Volume per atom and formation energy in a set of crystals that contain nitrogen

I calculated the volume per atom and formation energy of 12 crystals that contain nitrogen with RPBE in VASP 6.6.1 and list the results in the table below. The mean atomic mass in the table is not a result of the calculations but follows directly from each formula.

| crystal | volume per atom (Å³) | mean atomic mass (u) | formation energy (eV/atom) |
|---|---|---|---|
| Hf2PN (R-3m) | 14.97 | 100 | −1.25 |
| TaWN2 (Pmm2) | 10.74 | 98 | −0.46 |
| TaMoN2 (P-6m2) | 10.62 | 76 | −0.37 |
| TaMoN2 (Pmm2) | 10.72 | 76 | −0.57 |
| TaNbN2 (Pmm2) | 11.19 | 75 | −0.94 |
| HfNbN2 (P-6m2) | 11.47 | 75 | −1.17 |
| TaCrN2 (Pmm2) | 9.81 | 65 | −0.56 |
| TaVN2 (P-6) | 10.81 | 65 | −0.94 |
| LuScN2 (P4/mmm) | 12.81 | 62 | −1.69 |
| ScInN2 (Pmmn) | 12.58 | 47 | −0.60 |
| ScAl2InN4 (R3m) | 10.58 | 34 | −0.71 |
| ScN (rock salt) | 11.79 | 29 | −1.74 |

TaMoN2 (P-6m2) shows the highest formation energy in the table, −0.37 eV/atom, while ScN shows the lowest, −1.74 eV/atom. Crystals with a higher formation energy tend to have a smaller volume per atom. Compare TaWN2 and ScAl2InN4. The formation energy of TaWN2 is higher (−0.46 eV/atom against −0.71 eV/atom), but its volume per atom is larger (10.74 Å³ against 10.58 Å³), contrary to the tendency. I find a mean formation energy of −0.64 eV/atom for the 6 crystals that contain tantalum, and of −1.19 eV/atom for all others. Along the series TaCrN2 −0.56 eV/atom, TaMoN2 (Pmm2) −0.57 eV/atom, TaWN2 −0.46 eV/atom, the formation energy does not change in one direction throughout.